Crystals of three elements: mean nearest-neighbour distance and density from calculation

The mean nearest-neighbour distance and density shown for these 8 crystals of three elements are calculated values, obtained with r2SCAN in VASP.

```
crystal,mean nearest-neighbour distance (Å),density (g/cm³)
Ga2AsN (R3m),2.10,5.7
Ag5Cl4F (I4/mmm),2.54,5.5
CsNiCl3 (P6_3/mmc),2.65,3.7
Zr3HfSe8 (C222),2.65,5.6
HfGe5Pb4 (I-4),2.69,7.3
ZrIrSb (half-Heusler),2.74,10.6
InAuBi (P4/nmm),2.92,10.9
Tl3Br2Cl (P-6m2),3.28,6.3
```

No other crystal in the table reaches the density of InAuBi, 10.9 g/cm³, and none falls below that of CsNiCl3, 3.7 g/cm³. Crystals with a higher density tend to have a larger mean nearest-neighbour distance as well. Ga2AsN and CsNiCl3 do not fit the pattern. The density of Ga2AsN, 5.7 g/cm³, is higher than that of CsNiCl3, 3.7 g/cm³, but its mean nearest-neighbour distance is smaller: 2.10 Å versus 2.65 Å.